## Table of density, formation energy and effective hole mass for crystals of space group R3m

For each of 13 crystals of space group R3m the table gives density, formation energy and effective hole mass from r2SCAN+D3(BJ) calculations run in VASP 6.6.1.

| crystal | density (g/cm³) | formation energy (eV/atom) | hole mass (mₑ) |
|---|---|---|---|
| Bi2Sb2Te5Se | 6.99 | -0.22 | 0.2 |
| Sc4SbAs3Te4Se8 | 5.45 | -0.85 | 0.2 |
| In8Se7S | 5.32 | -0.67 | 0.2 |
| GaTe | 5.40 | -0.42 | 0.2 |
| Ga2TeSe | 5.22 | -0.52 | 0.3 |
| BiAsTeSe2 | 6.87 | -0.16 | 0.3 |
| BiSbTeSe2 | 6.87 | -0.27 | 0.3 |
| Al2AsP | 3.11 | -0.66 | 0.3 |
| Ga2SeS | 4.51 | -0.74 | 0.4 |
| GaInS2 | 4.33 | -0.75 | 0.4 |
| HgPbTe2 | 7.20 | -0.15 | 0.4 |
| ScSbSe3 | 5.28 | -1.10 | 0.7 |
| InBi3S6 | 6.18 | -0.55 | 0.9 |

On the whole, the formation energy is higher for crystals whose density is higher. Not every pair fits. Although the density of Sc4SbAs3Te4Se8 is higher than that of Ga2TeSe (5.45 g/cm³, 5.22 g/cm³), its formation energy, -0.85 eV/atom, is lower than the -0.52 eV/atom of Ga2TeSe. If the table is split, the 4 crystals that contain bismuth come to a mean density of 6.73 g/cm³, the rest to 5.09 g/cm³.